### Table of electron affinity, band gap and ionisation energy for films that contain silicon

Calculations with PBE in GPAW gave electron affinity, band gap and ionisation energy for 9 films that contain silicon. The table collects the results.

| crystal | crystal structure | film | electron affinity (eV) | band gap (eV) | ionisation energy (eV) |
|---|---|---|---|---|---|
| Si2SeC2O7(010) | – | 8 Å, Se at the surface | 3.27 | 2.32 | 5.6 |
| ZnSiN2(11-20) | R3m | 9.2 Å | 4.26 | 1.15 | 5.4 |
| SiC(11-20) | P-6m2 | 10.8 Å | 4.37 | 0.68 | 5.1 |
| Y2Si3N4O3(100) | P-42_1m | 3.8 Å | 2.47 | 2.56 | 5.0 |
| SiSn(110) | zinc blende | 4.3 Å, H-capped | 3.12 | 1.89 | 5.0 |
| Si2Ge(100) | C2/m | 5.9 Å, H-capped | 3.36 | 1.52 | 4.9 |
| SiGe4(100) | C2/m | 17.4 Å, H-capped | 3.89 | 0.60 | 4.5 |
| Si3Sn(11-20) | P3m1 | 12.2 Å, H-capped | 3.58 | 0.85 | 4.4 |
| SiGe(100) | Pnma | 16.3 Å, H-capped | 3.89 | 0.43 | 4.3 |

The band gap and the electron affinity tend to move in opposite directions in this table. One exception is SiC(11-20). Its band gap of 0.68 eV exceeds the 0.43 eV of SiGe(100). Its electron affinity, 4.37 eV, is nevertheless larger than the 3.89 eV of SiGe(100). The band gap is largest for Y2Si3N4O3(100) (2.56 eV). It is smallest for SiGe(100) (0.43 eV). In the table, 3 crystals contain germanium. Their mean band gap is 0.85 eV, against 1.57 eV for the rest.